Notes on volume per atom and density in crystals that contain boron

Table of volume per atom and density, calculated with PBE in VASP, covering 11 crystals that contain boron. Unlike the other columns, the mean atomic mass follows from the formula alone.

```
crystal,mean atomic mass (u),volume per atom (Å³),density (g/cm³)
B3N2Cl (P6/mmm),16.0,15.8,1.677
SiB2 (Pn-3m),16.6,15.1,1.821
B2P (R-3m),17.5,10.4,2.802
Al2B2As (P6/mmm),30.1,15.1,3.310
B5As2 (R-3m),29.1,12.8,3.791
Pr2B (Pnnm),97.5,27.8,5.824
WSi4B (P4/m),51.2,14.4,5.912
Nb3B5 (P4mm),41.6,10.4,6.661
B2BiP (P-4m2),65.4,15.8,6.893
HfBF (P4/nmm),69.4,13.3,8.662
YRh3B (Pm-3m),81.7,14.8,9.147
```

The volume per atom does not follow the mean atomic mass in any obvious way across these crystals.